Crystals that contain zinc: Poisson's ratio, bulk modulus and Fermi velocity

The table below lists the Poisson's ratio, bulk modulus and Fermi velocity of 9 crystals that contain zinc, calculated with PBEsol in GPAW 26.7.0. The mean atomic mass is not a result of the calculations. It follows directly from the chemical formula.

| crystal | Poisson's ratio | bulk modulus (GPa) | mean Fermi velocity (×10⁵ m/s) | mean atomic mass (u) |
|---|---|---|---|---|
| NaZn2 (P6/mmm) | 0.2538 | 37.85 | 10.1 | 51 |
| Mn2ZnAl (P4/mmm) | 0.2619 | 137.74 | 3.7 | 51 |
| LiZn2 (P6/mmm) | 0.2625 | 58.04 | 9.9 | 46 |
| Zn3W (Cu3Au type) | 0.2778 | 170.26 | 5.9 | 95 |
| YZn (R-3m) | 0.3079 | 55.05 | 3.4 | 77 |
| MnZnSe2 (P-3m1) | 0.3730 | 69.81 | 3.3 | 70 |
| ZnNi2Ge (Heusler) | 0.3941 | 178.28 | 6.4 | 64 |
| Zn2AgAu (Heusler) | 0.4027 | 131.60 | 14.3 | 109 |
| ZnNi2Pb (Heusler) | 0.4296 | 129.61 | 6.0 | 97 |

The Poisson's ratio is highest for ZnNi2Pb and lowest for NaZn2, at 0.4296 and 0.2538 respectively. In general, the higher the Poisson's ratio, the higher the mean atomic mass, although the trend is not strict. The trend does not hold for every pair. ZnNi2Ge has the higher Poisson's ratio (0.3941 against 0.2778), yet its mean atomic mass is lower than that of Zn3W (64 u against 95 u).